Here we have 19 films that contain iron, and for each one the table lists the maximum atomic spin moment and density of states near the Fermi level, all calculated with PBEsol in FLEUR.

| crystal | crystal structure | film | max. spin moment of an atom (μB) | DOS within 0.2 eV of the Fermi level (states/eV per atom) |
|---|---|---|---|---|
| Fe2Ni5(100) | C2/m | 15.0 Å | 2.721 | 1.1 |
| MnFePt2(110) | – | 8 Å, Mn at the surface | 3.951 | 0.9 |
| Fe2PdPt(110) | Pmmm | 8.7 Å | 3.051 | 0.9 |
| Fe3Co4Ni6Pt2(100) | – | 11 Å, Pt at the surface | 2.705 | 1.2 |
| Nb5Mn3Fe2(010) | – | 11 Å, Fe at the surface | 1.408 | 1.0 |
| FeNi3Pt(100) | – | 7 Å, Pt at the surface | 2.753 | 1.4 |
| FeNi2Cu(001) | – | 9 Å, Cu at the surface | 2.527 | 0.9 |
| Fe2Ni3(001) | – | 9 Å, Fe at the surface | 2.732 | 1.3 |
| FeCo2Ni2(100) | – | 11 Å, Co at the surface | 2.656 | 1.2 |
| Fe2Co(010) | – | 8 Å, Fe at the surface | 2.702 | 0.9 |
| Fe2NiPt(110) | Pmmm | 6.3 Å | 2.859 | 0.9 |
| FeNi(001) | – | 9 Å, Fe at the surface | 2.820 | 0.8 |
| FeCu(111) | – | 8 Å, Fe at the surface | 2.594 | 1.0 |
| FeNi3(111) | Cu3Au type | 4.0 Å | 2.858 | 1.2 |
| Fe2Au(111) | – | 7 Å, Fe at the surface | 3.026 | 1.5 |
| FeNiPt2(110) | – | 8 Å, Ni at the surface | 3.065 | 0.9 |
| FeNi4(100) | – | 7 Å, Ni at the surface | 2.749 | 1.4 |
| FeCoNi2(110) | Pmmm | 8.0 Å | 2.785 | 0.9 |
| Fe3Sn(0001) | P6_3/mmc | 6.4 Å | 2.335 | 0.6 |

Knowing the density of states near the Fermi level of one of these crystals wouldn't let us guess its maximum atomic spin moment with any confidence.